**Crystals of space group Pm, density, volume per atom and Poisson's ratio**

This table holds the calculated density, volume per atom and Poisson's ratio of 6 crystals of space group Pm. The calculations were done in VASP at the PBEsol level.

\begin{tabular}{lrrr}
\hline
crystal & density (g/cm³) & volume per atom (Å³) & Poisson's ratio \\
\hline
MgZnCd2O4 & 5.7 & 13.8 & 0.3877 \\
Cd4TeSe2S & 5.5 & 28.7 & 0.3680 \\
Al2GaInSb4 & 5.0 & 30.4 & 0.2776 \\
BaSr3Br2N2 & 4.9 & 25.0 & 0.2704 \\
Al2Ga2PN3 & 4.3 & 12.9 & 0.2672 \\
ZnGeO2 & 5.0 & 14.2 & 0.2564 \\
\hline
\end{tabular}

MgZnCd2O4 has the highest density of all entries (5.7 g/cm³), while Al2Ga2PN3 has the lowest (4.3 g/cm³). On the whole, a higher density tends to come with a higher Poisson's ratio. An exception: ZnGeO2 has a density of 5.0 g/cm³ and BaSr3Br2N2 one of 4.9 g/cm³, so the density of ZnGeO2 is higher. Even so, the Poisson's ratio of ZnGeO2 (0.2564) is lower than that of BaSr3Br2N2 (0.2704).